Summary of shear modulus, bulk modulus and Debye temperature for crystals of space group C2/m

This memo covers 10 crystals of space group C2/m. Their shear modulus, bulk modulus and Debye temperature were calculated with MACE using MACE-MPA-0, and the results are tabulated below.

| crystal | shear modulus (GPa) | bulk modulus (GPa) | elastic Debye temperature (K) |
|---|---|---|---|
| Zr3CN2 | 162.48 | 252.79 | 687 |
| Ta4Ru2N3 | 90.25 | 235.24 | 362 |
| ZrMo2N3 | 70.93 | 269.71 | 446 |
| Sr4TiSnO8 | 60.13 | 116.14 | 460 |
| NbRu4Mo | 57.57 | 309.69 | 314 |
| CoCu2Ag | 46.17 | 129.14 | 317 |
| Ba2Sn3O8 | 34.03 | 91.98 | 317 |
| BaSrAl4Ga4 | 29.35 | 50.66 | 298 |
| Mg2Ag5 | 24.52 | 69.59 | 227 |
| Zr2HfVS8 | 21.30 | 40.14 | 267 |

The bulk modulus ranges from 40.14 GPa for Zr2HfVS8 to 309.69 GPa for NbRu4Mo. The data suggest that the bulk modulus is generally higher for crystals with a higher shear modulus. Ta4Ru2N3 and NbRu4Mo are an exception: the shear modulus of Ta4Ru2N3 is higher (90.25 GPa against 57.57 GPa), but its bulk modulus of 235.24 GPa is lower than that of NbRu4Mo (309.69 GPa).